**Table of crystals of the WC type that contain silver with their computed basal-plane product of resistivity and mean free path and lattice parameter c**

The table below lists 7 crystals of the WC type that contain silver with their basal-plane product of resistivity and mean free path and lattice parameter c. All of these values come from PBEsol calculations run in VASP.

| crystal | basal-plane product of resistivity and mean free path (×10⁻¹⁶ Ω m²) | c (Å) |
|---|---|---|
| AgPd | 7.6 | 4.619 |
| AgPt | 7.2 | 4.750 |
| AgIr | 6.2 | 4.757 |
| GaAg | 10.5 | 4.351 |
| AlAg | 12.8 | 4.375 |
| AgSb | 8.0 | 4.529 |
| CuAg | 7.6 | 4.343 |

- If you sort by lattice parameter c, the basal-plane product of resistivity and mean free path tends to drop as you go along. It is a tendency, not a strict rule.
- AlAg and CuAg go against the trend. AlAg has the larger lattice parameter c of the two (4.375 Å versus 4.343 Å), but its basal-plane product of resistivity and mean free path of 12.8 ×10⁻¹⁶ Ω m² is larger than the 7.6 ×10⁻¹⁶ Ω m² we get for CuAg.
- The basal-plane product of resistivity and mean free path spans from 6.2 ×10⁻¹⁶ Ω m² for AgIr up to 12.8 ×10⁻¹⁶ Ω m² for AlAg.
- Take GaAg and CuAg, with lattice parameter c values of 4.351 Å and 4.343 Å. Those are nearly the same, but the basal-plane product of resistivity and mean free path comes out as 10.5 ×10⁻¹⁶ Ω m² for GaAg and 7.6 ×10⁻¹⁶ Ω m² for CuAg.